Table of gap between filled and empty levels, maximum atomic spin moment and defect formation energy: point defects in crystals that contain beryllium

This table holds calculated gap between filled and empty levels, maximum atomic spin moment and defect formation energy for 7 point defects in crystals that contain beryllium. The method was PBEsol, and the program was Quantum ESPRESSO.

| crystal | crystal structure | defect | gap between filled and empty levels (eV) | max. spin moment of an atom (μB) | defect formation energy (eV) |
|---|---|---|---|---|---|
| BeO | P4_2/mnm | Be vacancy, cell of 31 atoms | 0.0 | 0.30 | 3.3 |
| KBe2BO3F2 | R32 | F vacancy, cell of 35 atoms | 0.6 | 0.05 | 6.7 |
| CsBe2BO3F2 | R32 | F vacancy, cell of 35 atoms | 0.6 | 0.05 | 6.7 |
| Be3CdSe3S | R3m | Cd-on-S antisite, cell of 32 atoms | 0.3 | 0.11 | 4.9 |
| Zn3BeO4 | I-42m | Zn vacancy (site 1 of 2), cell of 31 atoms | 0.2 | 0.33 | 5.0 |
| BeSO4 | I-4 | Be vacancy, cell of 29 atoms | 0.4 | 0.25 | 9.3 |
| ZnBe3O4 | I-42m | Zn vacancy, +0.5% biaxial strain in the (001) plane, cell of 31 atoms | 0.3 | 0.37 | 5.1 |

Broadly, maximum atomic spin moment falls as gap between filled and empty levels rises. The Zn vacancy in ZnBe3O4 and the Be vacancy in BeO go against this tendency. The gap between filled and empty levels of the Zn vacancy in ZnBe3O4 is 0.3 eV and that of the Be vacancy in BeO is 0.0 eV, but the maximum atomic spin moment of the Zn vacancy in ZnBe3O4, 0.37 μB, is larger than that of the Be vacancy in BeO, 0.30 μB.

Neutral defects only. Their energies are for atoms exchanged with the pure elements.